Notes on volume per atom and formation energy of crystals of space group Pmm2 that contain oxygen

I used VASP with PBEsol to calculate the volume per atom and formation energy of the 11 crystals of space group Pmm2 that contain oxygen in this table.

```
crystal,volume per atom (Å³),formation energy (eV/atom)
CsRb3Na2O6,20.17,-1.0326
KLaTi2O6,11.79,-3.1862
KYSO,26.17,-2.0959
KLaHf2O6,13.64,-3.4038
K2CaTiO4,13.86,-2.3208
Pb2SbPO6,14.64,-1.4359
NbAlPb2O6,12.16,-2.2491
AuSn2BiO6,13.85,-1.1221
HfSi2GeO8,9.41,-2.6329
K2InTlSe2O2,26.30,-0.8952
CrWO6,13.31,-1.8038
```

The formation energy ranges from -3.4038 eV/atom for KLaHf2O6 to -0.8952 eV/atom for K2InTlSe2O2. As a rule in this table, a higher formation energy goes together with a larger volume per atom. An exception is AuSn2BiO6: its formation energy is higher than that of KYSO (-1.1221 eV/atom against -2.0959 eV/atom), yet its volume per atom is smaller (13.85 Å³ against 26.17 Å³).